**Calculated maximum shift of a host atom and outward shift of the neighbours of point defects in crystals that contain sulfur**

Listed below are 10 point defects in crystals that contain sulfur together with their maximum shift of a host atom and outward shift of the neighbours, as calculated in LAMMPS at the Stillinger-Weber level.

| crystal | crystal structure | defect | max. shift of a host atom (Å) | mean outward shift of neighbours (Å) |
|---|---|---|---|---|
| Cd6Te2Se3S | P3m1 | Se-on-Cd antisite (site 1 of 6), cell of 36 atoms | 0.15 | 0.07 |
| Zn4TeSe2S | P3m1 | Te vacancy, cell of 31 atoms | 0.16 | −0.11 |
| ZnS | wurtzite | S vacancy, −1% biaxial strain in the (0001) plane, cell of 35 atoms | 0.07 | −0.07 |
| HgS | zinc blende | Hg vacancy, cell of 31 atoms | 0.00 | 0.00 |
| ZnCdSeS | R3m | Cd vacancy, cell of 27 atoms | 0.46 | −0.31 |
| Cd3SeS2 | P3m1 | Se vacancy (site 1 of 2), cell of 35 atoms | 0.07 | −0.06 |
| Cd5SeS4 | R3m | Cd vacancy (site 4 of 5), cell of 29 atoms | 0.02 | 0.01 |
| Zn3Cd4SeS6 | R3m | Se-on-S antisite (site 1 of 6), cell of 42 atoms | 0.06 | 0.06 |
| Zn4Te3S | P-43m | Zn vacancy, cell of 31 atoms | 0.36 | −0.21 |
| Zn3HgS4 | P-4m2 | Zn vacancy (site 1 of 2), +1.2% biaxial strain in the (001) plane, cell of 31 atoms | 0.38 | −0.33 |

The maximum shift of a host atom ranges from 0.00 Å for the Hg vacancy in HgS up to 0.46 Å for the Cd vacancy in ZnCdSeS. There is a tendency, rather than a strict rule, for a larger outward shift of the neighbours to accompany a smaller maximum shift of a host atom.

One case running against this is the Se-on-Cd antisite in Cd6Te2Se3S, whose outward shift of the neighbours (0.07 Å) exceeds that of the Hg vacancy in HgS (0.00 Å) while its maximum shift of a host atom (0.15 Å) is larger than that of the Hg vacancy in HgS (0.00 Å). Of the crystals in the table, 6 contain zinc. Their maximum shift of a host atom averages 0.25 Å, against 0.06 Å for the others.